### Formation energy and volume per atom in crystals that contain indium, computed values

This table holds the formation energy and volume per atom of 19 crystals that contain indium. The numbers come from PET-MAD-S 1.6 calculations run in UPET.

| crystal | formation energy (eV/atom) | volume per atom (Å³) |
|---|---|---|
| In2CuSn (P2_1/m) | 0.04 | 22.2 |
| InCu5 (R32) | 0.04 | 13.0 |
| AlIn4As2N3 (R3m) | -0.14 | 18.7 |
| AlGaInSb3 (P3m1) | -0.22 | 31.1 |
| Ga3InSb2P2 (Fmm2) | -0.28 | 25.7 |
| Ga2InBN4 (P3m1) | -0.29 | 11.0 |
| GaIn5As6 (P3m1) | -0.37 | 27.5 |
| GaIn3P4 (P-43m) | -0.39 | 24.2 |
| GaInAsP (Pmn2_1) | -0.41 | 24.2 |
| AlGa4InAs6 (C222) | -0.45 | 23.7 |
| In2TeS (Ima2) | -0.47 | 29.9 |
| Al2GaIn2As5 (C2) | -0.48 | 24.9 |
| Zn2InCuS4 (I-42m) | -0.84 | 20.4 |
| ScAlIn2N4 (Pm) | -0.89 | 13.9 |
| ScInN2 (P-1) | -1.06 | 11.9 |
| MgIn2S4 (spinel) | -1.07 | 22.5 |
| Na2AlInCl6 (P4/mmm) | -1.42 | 27.4 |
| Sc3InN4 (Pmmm) | -1.64 | 11.6 |
| Cs2InAgCl4F2 (I4/mmm) | -1.99 | 25.9 |

The volume per atom is largest for AlGaInSb3 (31.1 Å³) and smallest for Ga2InBN4 (11.0 Å³). The formation energy does not tell you much about the volume per atom here. We see no clear trend. Compare ScInN2 and MgIn2S4. The formation energy is nearly equal (-1.06 eV/atom and -1.07 eV/atom). The volume per atom, however, is 11.9 Å³ and 22.5 Å³. Take the 5 crystals that contain nitrogen. On average, their volume per atom is 13.4 Å³. The other crystals average 24.5 Å³.